### A table of bulk moduli for crystals with the cubic perovskite structure

Consider the 7 crystals with the cubic perovskite structure in the table below, whose bulk moduli have been obtained from RPBE calculations run in the unnamed plane-wave code. The mean atomic mass is fixed by the formula, so it is not among the calculated results.

```json
[
  {"crystal": "KMgF3", "mean atomic mass (u)": 24.08, "bulk modulus (GPa)": 57},
  {"crystal": "SrVO3", "mean atomic mass (u)": 37.31, "bulk modulus (GPa)": 166},
  {"crystal": "LaAlO3", "mean atomic mass (u)": 42.78, "bulk modulus (GPa)": 179},
  {"crystal": "PbTiO3", "mean atomic mass (u)": 60.61, "bulk modulus (GPa)": 159},
  {"crystal": "CsPbF3", "mean atomic mass (u)": 79.42, "bulk modulus (GPa)": 32},
  {"crystal": "CsPbBr3", "mean atomic mass (u)": 115.96, "bulk modulus (GPa)": 16},
  {"crystal": "CsPbI3", "mean atomic mass (u)": 144.16, "bulk modulus (GPa)": 12}
]
```

Broadly speaking, the crystals with a higher bulk modulus are those with a lower mean atomic mass, though the link is a tendency rather than a rule. One exception is LaAlO3 compared with KMgF3. Its bulk modulus of 179 GPa exceeds the 57 GPa of KMgF3, while its mean atomic mass of 42.78 u is higher than the 24.08 u of KMgF3. The 3 crystals that contain oxygen have a mean bulk modulus of 168 GPa, while the others average 29 GPa.